This table holds elastic constant C33 and elastic constant C12 of 10 crystals of space group P3m1, all worked out by calculation in UPET 0.3.1 with PET-OMat-S.

<table>
<tr><th>crystal</th><th>C33 (GPa)</th><th>C12 (GPa)</th></tr>
<tr><td>NbAl2Co8W</td><td>332.4</td><td>153.70</td></tr>
<tr><td>Al3CuIr</td><td>284.1</td><td>93.30</td></tr>
<tr><td>CdGeN2</td><td>275.9</td><td>74.50</td></tr>
<tr><td>TiTaMo</td><td>236.0</td><td>155.65</td></tr>
<tr><td>MgCoO2</td><td>146.8</td><td>106.10</td></tr>
<tr><td>InAg2Au</td><td>126.7</td><td>56.49</td></tr>
<tr><td>Ga2InSbAs2</td><td>98.9</td><td>28.48</td></tr>
<tr><td>Zn2Hg2TeS3</td><td>97.2</td><td>34.54</td></tr>
<tr><td>Hg3SeS2</td><td>79.6</td><td>33.64</td></tr>
<tr><td>Mg6TeSe4S</td><td>74.5</td><td>32.49</td></tr>
</table>

At the top of the range in elastic constant C12 stands TiTaMo, with 155.65 GPa. At the bottom stands Ga2InSbAs2, with 28.48 GPa. Crystals with a higher elastic constant C33 mostly have a higher elastic constant C12 as well.

Not every pair follows the tendency. Al3CuIr has a higher elastic constant C33 than TiTaMo (284.1 GPa and 236.0 GPa), but its elastic constant C12 is lower (93.30 GPa and 155.65 GPa). Among the crystals, the 3 that contain sulfur average 33.56 GPa in elastic constant C12. The others average 95.46 GPa.